Calculations with PBEsol in the unnamed code were carried out for 9 crystals of space group P6_3mc, and the resulting band gaps are tabulated below. It should be kept in mind that the mean atomic mass depends only on the formula and is not a computed result. Band gaps obtained with PBEsol tend to fall below the measured values.

```
crystal  mean atomic mass (u)  band gap (eV)
LiBH4                       4           6.58
ScHO2                      19           4.37
LiCoO2                     24           1.00
MgS                        28           3.30
LiBeSb                     46           0.81
SiGe                       50           0.35
SrO                        52           2.51
SnS2                       61           1.27
SnCl                       77           0.00
```

The largest band gap in the table is found for LiBH4, at 6.58 eV, and the smallest band gap for SnCl, at 0.00 eV. If the crystals are compared pairwise, the one with the larger band gap mostly has the lower mean atomic mass. If SrO is compared with LiCoO2, the tendency is seen to be reversed. The band gap of SrO (2.51 eV) is larger than that of LiCoO2 (1.00 eV), whereas its mean atomic mass (52 u) is higher than that of LiCoO2 (24 u).